Calculations with PET-OMat-S+D3(BJ) in UPET 0.3.1 gave the distance to the site's neighbours and change in volume per atom of 12 point defects in crystals that contain nitrogen, which are collected in the table.

| crystal | crystal structure | defect | mean distance to neighbours (Å) | change in volume (%) |
|---|---|---|---|---|
| AlGa5N6 | Cm | Si-doped, cell of 36 atoms | 1.782 | −1.38 |
| CsCSN | Pnma | Al-doped, cell of 32 atoms | 1.803 | 1.71 |
| Si3N4 | Fd-3m | 16.7% Fe | 1.932 | 1.73 |
| Al2InN3 | Cmc2_1 | 16.7% C | 1.969 | 2.90 |
| Li2MnN2 | P-3m1 | 6.25% C | 1.990 | 0.68 |
| Mg2SiSnN4 | I-4 | Sb-doped, cell of 32 atoms | 1.998 | 3.11 |
| Ga2InN3 | P3m1 | O-doped, cell of 24 atoms | 2.119 | 0.11 |
| SiGeN2O | P2_1 | 8.33% S | 2.230 | 2.10 |
| ZnGeN2 | R-3m | Li-doped, cell of 28 atoms | 2.238 | −1.03 |
| ScInN2 | Pmm2 | 8.33% C | 2.296 | 0.88 |
| Y2ScIn3N6 | C2 | 16.7% C | 2.383 | 1.70 |
| BaCa2SbN | P4/mmm | 12.5% O | 2.583 | −0.21 |

The change in volume per atom ranges from −1.38 % for Si-doped AlGa5N6 to 3.11 % for Sb-doped Mg2SiSnN4. The values of the distance to the site's neighbours and of the change in volume per atom appear unrelated in this table.